Computed change in volume per atom and distance to the site's neighbours of arsenic-doped crystals

This table gives calculated values of the change in volume per atom and distance to the site's neighbours for 8 arsenic-doped crystals. The calculations used SevenNet-l3i5 and were carried out in SevenNet.

```
crystal	crystal structure	defect	change in volume (%)	mean distance to neighbours (Å)
Ca2NiN2	I4/mmm	As-doped, cell of 30 atoms	4.8	2.1375
Ga2O3	C2/m	As-doped, cell of 30 atoms	2.9	1.9987
NaInSe2	R-3m	As-doped, cell of 28 atoms	0.5	2.9448
Si7Ge9	P3m1	As-doped, cell of 48 atoms	0.4	2.5228
SiGe4Sn	P3m1	As-doped, cell of 24 atoms	0.4	2.6270
Pb3SeS2	I4/mmm	As-doped, cell of 30 atoms	0.2	3.0227
Ge3Sn	Pmn2_1	As-doped, cell of 32 atoms	-0.8	2.5655
SrTiO3	I4/mcm	As-doped, cell of 40 atoms	-0.8	1.8678
```

Of all the entries, As-doped Pb3SeS2 shows the largest distance to the site's neighbours (3.0227 Å), while As-doped SrTiO3 shows the smallest distance to the site's neighbours (1.8678 Å). Within this table, the distance to the site's neighbours and the change in volume per atom show no clear relation to each other.